# Computed mean nearest-neighbour distance, shear modulus, formation energy and bulk modulus in crystals of three elements

Here I collect 7 crystals of three elements together with their mean nearest-neighbour distance, shear modulus, formation energy and bulk modulus. All values come from my own SevenNet-0 calculations in SevenNet 0.13.0.

| crystal | structure | mean nearest-neighbour distance (Å) | shear modulus (GPa) | formation energy (eV/atom) | bulk modulus (GPa) |
|---|---|---|---|---|---|
| Na3ICl2 | C2/c | 2.8800 | 10.10 | -1.6826 | 18 |
| Li2MgAg | Pmma | 2.8125 | 11.00 | -0.1460 | 32 |
| HfTiCu3 | P4mm | 2.6316 | 27.31 | -0.1363 | 136 |
| Re2SiGe | P2_1 | 2.4180 | 30.78 | -0.1123 | 205 |
| Zr2TiN3 | P2_1/m | 2.2130 | 109.20 | -1.7020 | 269 |
| GaB3P4 | P-43m | 2.0370 | 41.85 | -0.2825 | 108 |
| Y2Si2O7 | Fd-3m | 1.9128 | 105.46 | -3.0880 | 210 |

The bulk modulus ranges from 18 GPa for Na3ICl2 up to 269 GPa for Zr2TiN3. As a rough rule, the higher the shear modulus, the higher the bulk modulus, with some exceptions. Compare GaB3P4 and HfTiCu3. The shear modulus is 41.85 GPa for GaB3P4 and 27.31 GPa for HfTiCu3, the bulk modulus 108 GPa and 136 GPa. Here the crystal with the higher shear modulus has the lower bulk modulus, contrary to the trend.